## Crystals that contain silver and their calculated density of states near the Fermi level and Fermi velocity

For 9 crystals that contain silver the table gives density of states near the Fermi level and Fermi velocity. The numbers were calculated with PBE, run in Quantum ESPRESSO. Unlike the other columns, the mean atomic mass is fixed by the formula rather than calculated.

```json
[
  {"crystal": "AgAu2Sn", "structure": "F-43m", "DOS within 0.2 eV of the Fermi level (states/eV per atom)": 0.274, "mean atomic mass (u)": 155, "mean Fermi velocity (×10⁵ m/s)": 9.42},
  {"crystal": "AlAgSeO", "structure": "R3m", "DOS within 0.2 eV of the Fermi level (states/eV per atom)": 0.289, "mean atomic mass (u)": 57, "mean Fermi velocity (×10⁵ m/s)": 8.47},
  {"crystal": "Li2AgSn", "structure": "Heusler", "DOS within 0.2 eV of the Fermi level (states/eV per atom)": 0.299, "mean atomic mass (u)": 60, "mean Fermi velocity (×10⁵ m/s)": 10.44},
  {"crystal": "LiAg", "structure": "R-3m", "DOS within 0.2 eV of the Fermi level (states/eV per atom)": 0.329, "mean atomic mass (u)": 57, "mean Fermi velocity (×10⁵ m/s)": 10.23},
  {"crystal": "In2Ag", "structure": "R-3m", "DOS within 0.2 eV of the Fermi level (states/eV per atom)": 0.399, "mean atomic mass (u)": 113, "mean Fermi velocity (×10⁵ m/s)": 10.83},
  {"crystal": "Cu2AgRu", "structure": "P3m1", "DOS within 0.2 eV of the Fermi level (states/eV per atom)": 0.852, "mean atomic mass (u)": 84, "mean Fermi velocity (×10⁵ m/s)": 4.08},
  {"crystal": "LaMgAg2", "structure": "Heusler", "DOS within 0.2 eV of the Fermi level (states/eV per atom)": 0.933, "mean atomic mass (u)": 95, "mean Fermi velocity (×10⁵ m/s)": 4.01},
  {"crystal": "AgRu2W", "structure": "Heusler", "DOS within 0.2 eV of the Fermi level (states/eV per atom)": 0.974, "mean atomic mass (u)": 123, "mean Fermi velocity (×10⁵ m/s)": 3.16},
  {"crystal": "TaAg3", "structure": "Cu3Au type", "DOS within 0.2 eV of the Fermi level (states/eV per atom)": 1.866, "mean atomic mass (u)": 126, "mean Fermi velocity (×10⁵ m/s)": 2.06}
]
```

- The Fermi velocity spans from TaAg3, at 2.06 ×10⁵ m/s, to In2Ag, at 10.83 ×10⁵ m/s.
- Fermi velocity and density of states near the Fermi level roughly move against each other: where the Fermi velocity is higher, the density of states near the Fermi level is mostly lower.
- Compare In2Ag and AgAu2Sn. The Fermi velocity of In2Ag is higher (10.83 ×10⁵ m/s against 9.42 ×10⁵ m/s), but its density of states near the Fermi level is higher (0.399 states/eV per atom against 0.274 states/eV per atom).